The Fermi velocity, volume per atom and density shown here were obtained from HSE06 calculations in the unnamed code for 10 elemental crystals.

```
crystal  structure  mean Fermi velocity (×10⁵ m/s)  volume per atom (Å³)  density (g/cm³)
Ti             hcp                           4.212                  17.2            4.625
Rh             hcp                           4.977                  13.5           12.655
V             Fddd                           5.064                  13.3            6.383
Nb             hcp                           5.641                  18.4            8.392
Mo            Fddd                           5.940                  15.7           10.153
Nb            Fddd                           6.408                  18.2            8.492
Nb             bcc                           6.683                  17.7            8.695
Ir             hcp                           6.764                  14.0           22.752
Rh             fcc                           8.123                  13.5           12.662
Ru             hcp                           8.124                  13.2           12.717
```

- When the crystals were compared, those with a higher Fermi velocity mostly also had a higher density.
- Nb (Fddd) and Rh (hcp) went against this. With 6.408 ×10⁵ m/s, Nb (Fddd) had a higher Fermi velocity than Rh (hcp), which had 4.977 ×10⁵ m/s. Even so, the density of Nb (Fddd), 8.492 g/cm³, was lower than that of Rh (hcp), 12.655 g/cm³.
- Ru had the highest Fermi velocity of all the crystals, 8.124 ×10⁵ m/s, whereas the Fermi velocity of Ti was the lowest, 4.212 ×10⁵ m/s.